**Calculated density, Poisson's ratio and volume per atom of crystals that contain indium**

The calculations used PET-OMat-S+D3(BJ) as implemented in UPET. They were carried out for 7 crystals that contain indium. The table gives the resulting density, Poisson's ratio and volume per atom.

| crystal | density (g/cm³) | Poisson's ratio | volume per atom (Å³) |
|---|---|---|---|
| InS (P-6m2) | 4.662 | 0.249 | 26.2 |
| In2SbI (P6_3mc) | 4.959 | 0.307 | 40.0 |
| Ga7InTe3Se5 (P3m1) | 5.301 | 0.255 | 27.0 |
| GaInSe2 (C2/m) | 5.647 | 0.246 | 25.2 |
| AlGa3In2N6 (Cm) | 6.025 | 0.273 | 12.6 |
| InSb3Te3Se3 (Pm) | 6.405 | 0.295 | 28.5 |
| InBi2SbTeSe5 (Cm) | 6.898 | 0.291 | 28.3 |

The volume per atom and the Poisson's ratio tend to rise together. This holds for most, though not necessarily all, entries. An exception appears with InS and AlGa3In2N6. With 26.2 Å³, InS has the larger volume per atom, while AlGa3In2N6 has 12.6 Å³. The Poisson's ratio of InS, 0.249, is lower than the 0.273 of AlGa3In2N6. The 3 crystals that contain antimony have a mean Poisson's ratio of 0.298. The others have a mean of 0.256. The highest Poisson's ratio in the table belongs to In2SbI, with 0.307. The lowest belongs to GaInSe2, with 0.246.

Not every crystal listed has necessarily been made. Some exist only on paper. Calculations of this kind cannot decide the question.